## Crystals of four elements and their Poisson's ratio, Debye temperature and Young's modulus

The table below covers 12 crystals of four elements. The Poisson's ratio, Debye temperature and Young's modulus in it were calculated with PBEsol, using the unnamed plane-wave code.

```
crystal            Poisson's ratio  elastic Debye temperature (K)  Young's modulus (GPa)
Sc2CuAgS4 (I-42m)            0.434                            199                     29
GaCuHg2Te4 (I-4)             0.326                            175                     50
NbMnInCo (F-43m)             0.305                            428                    239
ZrTiNb2N4 (P4mm)             0.269                            709                    418
Ta2WMoN4 (Amm2)              0.266                            584                    525
Zn2Ge2Sb3P (C2)              0.264                            274                     82
ZrNb2CN2 (P3m1)              0.263                            688                    429
Zr3Ti2NbN6 (C2/m)            0.251                            736                    424
Sc2AlIn2N5 (C2/m)            0.241                            665                    311
SrCaCu2P2 (P-3m1)            0.224                            417                    129
TiAlWC (P6_3mc)              0.211                            553                    325
HfTi3Al2C2 (P3m1)            0.182                            603                    273
```

- Among these crystals, Zr3Ti2NbN6 has the highest Debye temperature, 736 K, while GaCuHg2Te4 has the lowest, 175 K.
- Now compare Young's modulus with Debye temperature: crystals with a higher Young's modulus mostly have a higher Debye temperature too.
- If you compare Ta2WMoN4 with ZrTiNb2N4, it goes against the trend. Ta2WMoN4 has the higher Young's modulus (525 GPa against 418 GPa), and still its Debye temperature (584 K) is lower than that of ZrTiNb2N4 (709 K).
- Take the 3 crystals that contain copper. Their mean Debye temperature is 264 K. For the remaining crystals it's 582 K.